Here are 6 crystals of three elements, with their mean nearest-neighbour distance, refractive index, maximum zone-centre phonon frequency without LO shift and minimum direct gap as calculated with r2SCAN using the unnamed code.

| crystal | mean nearest-neighbour distance (Å) | long-wavelength refractive index | max. phonon at Γ, no LO shift (cm⁻¹) | minimum direct gap (eV) |
|---|---|---|---|---|
| HfPtSn (half-Heusler) | 2.75 | 3.840 | 171.4 | 2.181 |
| CsTaO3 (cubic perovskite) | 2.23 | 2.386 | 431.2 | 2.268 |
| KTaO3 (Cmmm) | 2.13 | 2.095 | 818.0 | 3.328 |
| CdTiO3 (R3c) | 1.94 | 2.382 | 791.4 | 3.076 |
| AgPN2 (I-42d) | 1.83 | 2.349 | 1099.2 | 3.098 |
| Sc2Ge2O7 (C2/m) | 1.80 | 1.891 | 1032.2 | 5.169 |

By and large, the larger the mean nearest-neighbour distance, the lower the maximum zone-centre phonon frequency without LO shift. KTaO3 and CdTiO3 go against this tendency. KTaO3 has the larger mean nearest-neighbour distance (2.13 Å against 1.94 Å), yet its maximum zone-centre phonon frequency without LO shift is higher than that of CdTiO3: 818.0 cm⁻¹ compared with 791.4 cm⁻¹.